Calculated work function and density of states near the Fermi level for films with (001) faces

The table lists work function and density of states near the Fermi level for 13 films with (001) faces, all calculated with PW91 in SIESTA 5.4.2. Before these runs the structures were relaxed with a different method, PBE.

```
crystal	crystal structure	film	work function (eV)	DOS within 0.2 eV of the Fermi level (states/eV per atom)
Ti4NbN5(001)	Immm	22.8 Å	2.79	0.4
HfSi2(001)	Cmcm	3.7 Å	4.13	0.6
Ni3Sn4(001)	C2/m	5.1 Å	4.21	0.8
TaW2(001)	Fmmm	6.8 Å	4.56	0.9
W3Si4As2(001)	–	12 Å, As at the surface	4.90	0.7
WSi2(001)	–	12 Å, Si at the surface	4.42	0.5
NiSi(001)	P2_13	11.3 Å	4.62	0.4
Ti3Sn(001)	Cmcm	7.1 Å	3.88	1.8
Fe2Co3(001)	I4/mmm	7.1 Å	3.68	0.7
RhGe(001)	Pnma	9.7 Å	4.37	0.6
Ni3Sn2(001)	Pnma	16.4 Å	4.41	0.7
AlPt(001)	P2_13	9.8 Å	4.43	0.3
W3Si4Ge2(001)	–	12 Å, Ge at the surface	4.43	0.6
```

Of all entries, W3Si4As2(001) shows the largest work function (4.90 eV) and Ti4NbN5(001) the smallest (2.79 eV). Between the work function and the density of states near the Fermi level there is no clear connection in this set. The 4 crystals that contain tungsten have a mean work function of 4.58 eV, the others one of 4.06 eV.